Band gap and effective electron mass across crystals of space group P4/nmm

The table lists the band gap and effective electron mass of 14 crystals of space group P4/nmm, calculated with GLLB-SC in GPAW 26.7.0. All structures were relaxed with PBEsol before these calculations. The mean atomic mass does not come from the calculations. It follows from the formula.

| crystal | band gap (eV) | mean atomic mass (u) | electron mass (mₑ) |
|---|---|---|---|
| SrIF | 7.2 | 78 | 0.5 |
| PbIF | 3.5 | 118 | 0.4 |
| SrClF | 10.0 | 47 | 0.6 |
| BaClF | 9.4 | 64 | 0.6 |
| SrCdBiF | 1.0 | 107 | 0.2 |
| KLiS | 6.5 | 26 | 0.4 |
| BaIF | 6.5 | 94 | 0.5 |
| RbLiS | 6.1 | 41 | 0.4 |
| SrCdF4 | 7.3 | 46 | 0.8 |
| BaCuSF | 3.1 | 63 | 0.4 |
| BaBrF | 8.3 | 79 | 0.5 |
| SrCdSbF | 1.1 | 85 | 0.2 |
| SrMgF4 | 11.5 | 31 | 0.6 |
| PbClF | 5.8 | 87 | 0.5 |

A larger effective electron mass tends to go with a larger band gap. Compare PbClF with KLiS: PbClF has the larger effective electron mass (0.5 mₑ versus 0.4 mₑ) but the smaller band gap (5.8 eV versus 6.5 eV).

SrCdF4 and SrClF form one more exception. SrCdF4 has the larger effective electron mass, 0.8 mₑ against 0.6 mₑ, but the band gap of SrCdF4, at 7.3 eV, is smaller than the 10.0 eV we find for SrClF. Averaged over the 3 crystals that contain cadmium, the band gap is 3.1 eV. The remaining crystals average 7.1 eV.